## Oxygen interstitials, defect formation energy and maximum shift of a host atom

For 16 oxygen interstitials, the table gives the defect formation energy and maximum shift of a host atom as calculated with SevenNet-l3i5 in SevenNet.

```
crystal    crystal structure                            defect  defect formation energy (eV)  max. shift of a host atom (Å)
Si3C                      Pm  O interstitial, cell of 25 atoms                        −3.067                           0.58
HfTi3N4                Pm-3m  O interstitial, cell of 33 atoms                         0.011                           0.49
Si                   diamond  O interstitial, cell of 33 atoms                        −1.870                           0.46
CaCN2                   R-3m  O interstitial, cell of 33 atoms                         0.449                           0.90
AlP                 wurtzite  O interstitial, cell of 49 atoms                        −1.791                           0.49
SiGeSn                  P3m1  O interstitial, cell of 25 atoms                        −1.812                           0.56
MgZn2O3                 P3m1  O interstitial, cell of 37 atoms                         1.670                           0.74
Ba2HfNbO6             P4/mmm  O interstitial, cell of 31 atoms                        −1.273                           1.11
ZrTiSi4                 P2/c  O interstitial, cell of 37 atoms                        −0.740                           0.43
HfB2                  P6/mmm  O interstitial, cell of 25 atoms                         0.884                           0.20
MgZnAl4O8              F-43m  O interstitial, cell of 29 atoms                         2.767                           0.79
GaAl3N4                Pm-3m  O interstitial, cell of 33 atoms                         1.194                           0.57
ZnS                 wurtzite  O interstitial, cell of 37 atoms                         0.303                           0.53
NbN                  WC type  O interstitial, cell of 37 atoms                         1.020                           0.16
Mg4ZrTiO8               C2/m  O interstitial, cell of 29 atoms                         1.661                           0.77
Y2O3                   P-3m1  O interstitial, cell of 31 atoms                         0.539                           0.70
```

Between the maximum shift of a host atom and the defect formation energy there is no clear relation in this data. Of the crystals in the table, 3 contain magnesium. Their mean defect formation energy is 2.033 eV, against −0.473 eV for the remaining ones. The energies listed are those of neutral defects, where atoms are exchanged with the pure elements.